The table listed the minimum direct gap and effective hole mass of 8 crystals of space group I4mm that contain oxygen, calculated with r2SCAN in VASP. Before these calculations, all structures had been relaxed using PBE.

| crystal | minimum direct gap (eV) | hole mass (mₑ) |
|---|---|---|
| SrLuGaO4 | 4.5 | 1.51 |
| YBiTeO2 | 1.8 | 0.40 |
| Sr2CaHf2O7 | 4.4 | 1.40 |
| Sr2CaTi2O7 | 2.6 | 1.36 |
| Sr2CaZr2O7 | 3.9 | 1.41 |
| TiSnPb2O6 | 2.6 | 0.74 |
| LaYCdO4 | 2.5 | 1.20 |
| AlBiTeO2 | 1.9 | 0.26 |

Crystals with a larger effective hole mass tended to have a larger minimum direct gap as well. Not every crystal followed this tendency. YBiTeO2, with an effective hole mass of 0.40 mₑ, had a larger effective hole mass than AlBiTeO2 (0.26 mₑ), yet its minimum direct gap of 1.8 eV was smaller than the 1.9 eV of AlBiTeO2. Taken separately, the 4 crystals that contain strontium averaged 3.9 eV in minimum direct gap, while the others averaged 2.2 eV. No crystal in the table exceeded SrLuGaO4 in minimum direct gap, which came to 4.5 eV, and none fell below YBiTeO2, at 1.8 eV. The minimum direct gap increased at every step along Sr2CaTi2O7 2.6 eV, Sr2CaZr2O7 3.9 eV, Sr2CaHf2O7 4.4 eV, in which only one element changed, moving down its group.